Calculated density and volume per atom are given for 13 crystals that contain tellurium, using PBE as implemented in VASP. No calculation enters the mean atomic mass, which is fixed by the formula.

```json
[
  {"crystal": "PbTe", "structure": "P-3m1", "density (g/cm³)": 7.79, "volume per atom (Å³)": 35.68, "mean atomic mass (u)": 167.40},
  {"crystal": "Pb5Te2Se3", "structure": "I4/mmm", "density (g/cm³)": 7.86, "volume per atom (Å³)": 32.29, "mean atomic mass (u)": 152.81},
  {"crystal": "Na3Te2", "structure": "R-3m", "density (g/cm³)": 3.44, "volume per atom (Å³)": 31.30, "mean atomic mass (u)": 64.83},
  {"crystal": "Cd2Te3", "structure": "P-3m1", "density (g/cm³)": 6.77, "volume per atom (Å³)": 29.81, "mean atomic mass (u)": 121.52},
  {"crystal": "InTe", "structure": "CsCl type", "density (g/cm³)": 6.85, "volume per atom (Å³)": 29.37, "mean atomic mass (u)": 121.21},
  {"crystal": "Cd2Te", "structure": "R32", "density (g/cm³)": 6.66, "volume per atom (Å³)": 29.27, "mean atomic mass (u)": 117.47},
  {"crystal": "BeTe3", "structure": "Im-3m", "density (g/cm³)": 6.01, "volume per atom (Å³)": 27.08, "mean atomic mass (u)": 97.95},
  {"crystal": "In2Te2O", "structure": "P4/nmm", "density (g/cm³)": 6.52, "volume per atom (Å³)": 25.51, "mean atomic mass (u)": 100.17},
  {"crystal": "PdTe2", "structure": "CdI2 type", "density (g/cm³)": 7.93, "volume per atom (Å³)": 25.23, "mean atomic mass (u)": 120.54},
  {"crystal": "As5Te3", "structure": "Pm-3m", "density (g/cm³)": 6.34, "volume per atom (Å³)": 24.81, "mean atomic mass (u)": 94.68},
  {"crystal": "Mg3Te2O", "structure": "P-6m2", "density (g/cm³)": 4.17, "volume per atom (Å³)": 22.82, "mean atomic mass (u)": 57.35},
  {"crystal": "Be3Te4", "structure": "Im-3m", "density (g/cm³)": 5.95, "volume per atom (Å³)": 21.42, "mean atomic mass (u)": 76.78},
  {"crystal": "MgNi5Te6", "structure": "P-3m1", "density (g/cm³)": 7.56, "volume per atom (Å³)": 19.84, "mean atomic mass (u)": 90.28}
]
```

Where the volume per atom is larger, the mean atomic mass is usually higher too. This does not hold for Na3Te2 and PdTe2: Na3Te2 has the larger volume per atom (31.30 Å³ against 25.23 Å³), but its mean atomic mass is lower (64.83 u against 120.54 u). Across the set, volume per atom spans 19.84 Å³ (MgNi5Te6) to 35.68 Å³ (PbTe).